Maximum atomic spin moment, volume per atom and density in crystals of two elements

The maximum atomic spin moment, volume per atom and density of 6 crystals of two elements were calculated with LDA in VASP and are tabulated below. Mean atomic masses derive from the formulas, not from the calculations. Measured volumes are usually slightly larger than those from LDA, so its densities are slightly too high.

| crystal | max. spin moment of an atom (μB) | mean atomic mass (u) | volume per atom (Å³) | density (g/cm³) |
|---|---|---|---|---|
| Cr2O3 (R-3c) | 2.2 | 30.40 | 8.86 | 5.7 |
| CeTe (CsCl type) | 1.0 | 133.86 | 26.49 | 8.4 |
| FeCo (Cmmm) | 2.3 | 57.39 | 10.46 | 9.1 |
| CoCu (Cmmm) | 1.4 | 61.24 | 10.55 | 9.6 |
| CoSn (CsCl type) | 0.4 | 88.82 | 14.53 | 10.1 |
| MnRh (P4/mmm) | 0.9 | 78.92 | 11.84 | 11.1 |

The maximum atomic spin moment broadly runs against the mean atomic mass: crystals whose mean atomic mass is higher mostly have a smaller maximum atomic spin moment. Although the mean atomic mass of CeTe is higher than that of CoSn (133.86 u against 88.82 u), its maximum atomic spin moment is larger (1.0 μB against 0.4 μB).